### Minimum direct gaps of crystals that contain aluminium

The minimum direct gaps shown for these 11 crystals that contain aluminium are calculated values, obtained with PW91 in GPAW 26.7.0. Before these calculations, the crystal structures were relaxed with PBEsol. No calculation is behind the mean atomic mass. The formula of each crystal determines it.

```
crystal    structure  minimum direct gap (eV)  mean atomic mass (u)
AlAgTe2        I-42d                      1.2                  97.5
AlGaCu2O4      P-3m1                      2.2                  36.0
AlBiO3           R3c                      3.0                  56.8
AlGa2As2P      I-4m2                      1.4                  57.9
AlIn2Sb2P         Cm                      0.3                  88.5
AlCuTe2        I-42d                      1.2                  86.4
ScAlInN3        I4mm                      1.0                  38.1
Sc3AlO6           Cm                      4.3                  25.8
AlGa7As8        P3m1                      0.6                  69.7
AlGa4As5         I-4                      0.8                  68.0
InAlSb2       Pmn2_1                      0.5                  96.3
```

No other crystal in the table reaches the minimum direct gap of Sc3AlO6, 4.3 eV, and none falls below that of AlIn2Sb2P, 0.3 eV. A larger minimum direct gap generally goes with a lower mean atomic mass here, although individual crystals may not follow it. AlAgTe2 and AlGa7As8 do not fit the pattern. The minimum direct gap of AlAgTe2, 1.2 eV, is larger than that of AlGa7As8, 0.6 eV, but its mean atomic mass is higher: 97.5 u versus 69.7 u. A mean minimum direct gap of 3.2 eV for the 3 crystals that contain oxygen stands against 0.9 eV for all the others.